# Calculated work function and density of states near the Fermi level of sheets that contain niobium

The following table gives the work function and density of states near the Fermi level of 8 sheets that contain niobium, as calculated with PBEsol in Quantum ESPRESSO 7.5. The atomic positions and cell shapes were taken from an earlier relaxation with PBE.

\begin{tabular}{lrr}
\hline
crystal & work function (eV) & DOS within 0.2 eV of the Fermi level (states/eV per atom) \\
\hline
NbWMoS6 & 5.889 & 0.3 \\
NbMoTe4 & 4.860 & 0.4 \\
NbGaS4 & 6.070 & 0.6 \\
NbSnS4 & 6.195 & 0.5 \\
NbSe2 & 5.599 & 0.9 \\
NbWS4 & 5.963 & 0.4 \\
NbMoS4 & 6.072 & 0.5 \\
TaNb2VS8 & 5.452 & 0.6 \\
\hline
\end{tabular}

Ordering the crystals by density of states near the Fermi level did not bring their work function into any evident pattern. The largest work function in the table was found for NbSnS4 (6.195 eV), the smallest for NbMoTe4 (4.860 eV).